# Crystals that contain scandium and their mean nearest-neighbour distance and band gap

The table lists the mean nearest-neighbour distance and band gap of 15 crystals that contain scandium, as calculated with rVV10 in the unnamed plane-wave code. Unlike the other columns, the mean atomic mass is derived directly from the formula rather than calculated.

\begin{tabular}{lrrrr}
\hline
crystal & structure & mean nearest-neighbour distance (Å) & mean atomic mass (u) & band gap (eV) \\
\hline
ScB2N3 & Amm2 & 1.5512 & 18 & 0.223 \\
Sc4Te2SeS3 & Cm & 2.6845 & 61 & 0.264 \\
ScRh & CsCl type & 2.8073 & 74 & 0.000 \\
ScB3N4 & P-6m2 & 1.6634 & 17 & 0.000 \\
ScSiS3 & P-31m & 2.2608 & 34 & 1.114 \\
ScC & rock salt & 2.3504 & 28 & 0.000 \\
ScAl2B3N6 & P-6m2 & 1.7213 & 18 & 0.000 \\
ScBN2 & P-6m2 & 1.8408 & 21 & 0.000 \\
Sc4Te5Se & Cm & 2.8242 & 90 & 0.406 \\
ScBN2 & C2/m & 1.6550 & 21 & 0.000 \\
Sc5InSbN5 & P3m1 & 2.1724 & 44 & 0.000 \\
ScVBr6 & P-31m & 2.5829 & 72 & 0.000 \\
Sc4Te2Se3S & Cm & 2.7406 & 70 & 0.256 \\
ScPbPBr2 & P-6m2 & 2.8597 & 89 & 0.956 \\
ScGe2SbS5 & P3m1 & 2.6571 & 52 & 0.831 \\
\hline
\end{tabular}

The largest mean nearest-neighbour distance in the table is found for ScPbPBr2 (2.8597 Å), the smallest for ScB2N3 (1.5512 Å). A general tendency is observed for the mean nearest-neighbour distance and the mean atomic mass to rise together. An exception is formed by Sc4Te2SeS3 and ScVBr6: Sc4Te2SeS3 has the larger mean nearest-neighbour distance (2.6845 Å against 2.5829 Å), yet its mean atomic mass is lower (61 u against 72 u).